The table below lists the Poisson's ratio and volume per atom of 13 crystals of four elements, all calculated with PET-OMat-S in UPET.

| crystal | Poisson's ratio | volume per atom (Å³) |
|---|---|---|
| GdAgHgPt (F-43m) | 0.4639 | 21.4 |
| BeCdSeS (P3m1) | 0.3036 | 21.5 |
| Al3NiRhIr (P4mm) | 0.3033 | 13.1 |
| HfTiNbN3 (I4mm) | 0.3010 | 10.9 |
| Li4SiGeTe6 (Cm) | 0.2915 | 30.8 |
| FeCoPdRh (Pmmm) | 0.2694 | 13.3 |
| Al3GaIn2N6 (Cm) | 0.2613 | 12.4 |
| Ta2CrMoP4 (Pm) | 0.2536 | 15.0 |
| YSc4InN6 (Cm) | 0.2283 | 12.3 |
| VSi5SnC5 (Cm) | 0.2262 | 12.1 |
| HfTa2NbN4 (Pmm2) | 0.2242 | 11.2 |
| Cr2W2PN3 (P3m1) | 0.2229 | 10.3 |
| La2AlFeO6 (R-3) | 0.0286 | 11.5 |

For Poisson's ratio, the extremes are GdAgHgPt (0.4639), with the highest value, and La2AlFeO6 (0.0286), with the lowest value. On the whole, volume per atom and Poisson's ratio go together here: where the volume per atom is larger, the Poisson's ratio is usually higher too. Exceptions exist. For Ta2CrMoP4, the volume per atom is 15.0 Å³ and the Poisson's ratio 0.2536, for HfTiNbN3 they are 10.9 Å³ and 0.3010, so the volume per atom of Ta2CrMoP4 is larger while its Poisson's ratio is lower.